Point defects in crystals that contain gallium: distance to the site's neighbours and change in volume per atom

The table below lists the distance to the site's neighbours and change in volume per atom of 8 point defects in crystals that contain gallium. I calculate all values with r2SCAN in the unnamed plane-wave code.

```
crystal	crystal structure	defect	mean distance to neighbours (Å)	change in volume (%)
GaAs	zinc blende	Sb-doped, cell of 32 atoms	2.753	3.13
Ga2AsP	Cm	25% S	2.455	1.54
GaIn5N6	P31m	Hg-doped, cell of 36 atoms	2.311	0.60
GaN	zinc blende	3.7% Cr	1.954	0.20
GaTe	rock salt	Al-doped, cell of 54 atoms	2.835	0.17
GaIn3BiAs3	Amm2	Si-doped, cell of 32 atoms	2.549	-0.74
AlGaBi2	Cm	Sb-doped, cell of 24 atoms	2.695	-0.83
GaAlP2	R3m	14.3% Si	2.286	-1.07
```

Here the change in volume per atom and the distance to the site's neighbours seem unrelated, at least in any way the table makes clear.